## Crystals that contain nickel: Fermi velocity, density and formation energy

The Fermi velocity, density and formation energy shown below were not measured but calculated, with r2SCAN in VASP 6.6.1, for 10 crystals that contain nickel. The mean atomic mass is listed only for comparison, since it can be found from the formula without any calculation.

```
crystal   structure  mean Fermi velocity (×10⁵ m/s)  density (g/cm³)  formation energy (eV/atom)  mean atomic mass (u)
Ni2CuAg       F-43m                             2.3            9.622                       0.268                    72
ZnNi2Pb     Heusler                             6.7           11.346                       0.100                    97
NiPt      CsCl type                             3.2           16.277                      −0.007                   127
Ni3Sn    Cu3Au type                             1.5            9.749                      −0.152                    74
ZnNi2Ge     Heusler                             6.9            8.969                      −0.220                    64
Mn2CoNi      P4/mmm                             2.8            7.873                      −0.264                    57
AlNiCu         I4mm                             6.7            7.029                      −0.357                    50
HfNiSi2      P4/mmm                             5.4            8.700                      −0.400                    73
LiNi2Si     Heusler                             5.2            6.109                      −0.498                    38
Al2CoNi      P4/mmm                             4.0            6.203                      −0.617                    43
```

The mean atomic mass and the density generally go up together here: where the mean atomic mass is higher, the density is usually higher too. The comparison of HfNiSi2 with Ni2CuAg goes against the trend. Although HfNiSi2 has the higher mean atomic mass of the two, 73 u rather than 72 u, its density is lower: 8.700 g/cm³ against 9.622 g/cm³.

Comparing HfNiSi2 and Ni2CuAg, we find that HfNiSi2 has the heavier atoms but still the lower density. Density is the mean atomic mass divided by the volume per atom, and the volume per atom of HfNiSi2 is 13.998 Å³, compared with 12.461 Å³ for Ni2CuAg. That difference in volume explains the result. Of all the crystals listed, NiPt has the highest density (16.277 g/cm³) and LiNi2Si the lowest (6.109 g/cm³).